Table of films that contain oxygen with electron affinity, ionisation energy and band gap

Below are electron affinity, ionisation energy and band gap for 8 films that contain oxygen. All numbers come from our own RPBE calculations in GPAW 26.7.0. We take structures that were relaxed beforehand with PBE, not with the method of these calculations.

```
crystal       crystal structure    film  electron affinity (eV)  ionisation energy (eV)  band gap (eV)
Li2CO3(001)                C2/c  11.5 Å                    1.00                    5.89            4.9
HfO2(010)                P2_1/c   7.8 Å                    1.87                    3.64            1.8
ZrSiO4(001)              I4_1/a   8.0 Å                    3.43                    7.25            3.8
SiGeO4(110)              C222_1   5.1 Å                    3.67                    8.07            4.4
MgTi2O5(001)               Cmcm  10.1 Å                    3.94                    6.01            2.1
In2O3(0001)                R-3c   4.9 Å                    4.30                    5.52            1.2
ZnSnO3(100)                C2/m  18.9 Å                    5.26                    5.93            0.7
GeSnO4(100)                Cmmm   6.5 Å                    6.88                    7.99            1.1
```

Among these crystals, GeSnO4(100) shows the largest electron affinity (6.88 eV), while Li2CO3(001) shows the smallest (1.00 eV). The table shows the band gap mostly running against the electron affinity: larger electron affinity, smaller band gap. Not every pair follows the pattern. For SiGeO4(110) and HfO2(010), the electron affinities are 3.67 eV and 1.87 eV, so SiGeO4(110) has the larger electron affinity, yet the band gaps are 4.4 eV and 1.8 eV, and the band gap of SiGeO4(110) is the larger one.